Computed heat capacity at 300 K, effective electron mass and elastic constant C13 for crystals of four elements

Calculations with PBEsol in VASP yield the heat capacity at 300 K, effective electron mass and elastic constant C13 of the 11 crystals of four elements in the table.

\begin{tabular}{lrrr}
\hline
crystal & isobaric heat capacity at 300 K (J/(K·mol of atoms)) & electron mass (mₑ) & C13 (GPa) \\
\hline
AlInCdSe4 (I-4) & 23.58 & 0.14 & 26 \\
ZnCdSeS (R3m) & 23.57 & 0.10 & 42 \\
Al2GaSb2As (I-4m2) & 23.01 & 0.05 & 43 \\
Al4SbAs2P (R3m) & 22.05 & 0.32 & 37 \\
AlGa2SbP2 (I-4m2) & 22.32 & 0.10 & 53 \\
AlGa2P2N (I-4m2) & 20.73 & 0.15 & 79 \\
ZnCdTeSe (R3m) & 24.25 & 0.07 & 34 \\
ZnCu2SiSe4 (I-42m) & 23.34 & 0.07 & 61 \\
ZnCd2HgS4 (P-4m2) & 23.14 & 0.09 & 58 \\
AlGaIn2N4 (P-42m) & 18.27 & 0.11 & 134 \\
GePbTeSe (R3m) & 24.95 & 0.14 & 30 \\
\hline
\end{tabular}

Of the crystals listed, GePbTeSe has the highest heat capacity at 300 K, at 24.95 J/(K·mol of atoms), and AlGaIn2N4 the lowest heat capacity at 300 K, at 18.27 J/(K·mol of atoms). Where the elastic constant C13 is higher, the heat capacity at 300 K is mostly lower.

The tendency does not hold for ZnCu2SiSe4 and Al4SbAs2P: the elastic constant C13 of ZnCu2SiSe4 is higher (61 GPa against 37 GPa), but its heat capacity at 300 K, 23.34 J/(K·mol of atoms), is higher than that of Al4SbAs2P, 22.05 J/(K·mol of atoms). Averaged over the 4 crystals that contain gallium, the heat capacity at 300 K is 21.08 J/(K·mol of atoms), against 23.55 J/(K·mol of atoms) for the rest.